Calculations with PET-MAD-S 1.6 in UPET 0.3.1 gave the Young's modulus, longitudinal speed of sound, Poisson's ratio and elastic constant C13 of 10 crystals that contain tantalum. These values are collected in the table.

```
crystal             Young's modulus (GPa)  longitudinal speed of sound (km/s)  Poisson's ratio  C13 (GPa)
Ta3VS10 (P-4)                        53.1                               3.579             0.22      19.70
TaVSi (P3m1)                         96.4                               4.801             0.40     151.21
TiTaRu2 (P4/mmm)                    199.2                               4.752             0.29     121.02
Ta3W4 (R3)                          217.9                               4.093             0.31     137.43
Ta4Al3 (P6/mmm)                     280.0                               5.302             0.23      60.10
TaAlRu2 (P4/mmm)                    300.1                               5.594             0.26      93.91
Ta2C (CdI2 type)                    319.0                               5.248             0.28     156.25
TaW2N3 (P-6m2)                      326.3                               5.449             0.32     201.72
Ta2Mo2Si7Ge (P4mm)                  360.4                               6.826             0.15      65.21
TaW2N3 (R32)                        383.6                               5.677             0.29     203.34
```

The Young's modulus is highest for TaW2N3 (R32) and lowest for Ta3VS10. The values are 383.6 GPa and 53.1 GPa. Where the longitudinal speed of sound is higher, the Young's modulus is mostly higher too. TaVSi is an exception. Its longitudinal speed of sound is higher than that of Ta3W4, 4.801 km/s against 4.093 km/s. Yet its Young's modulus is lower, 96.4 GPa against 217.9 GPa.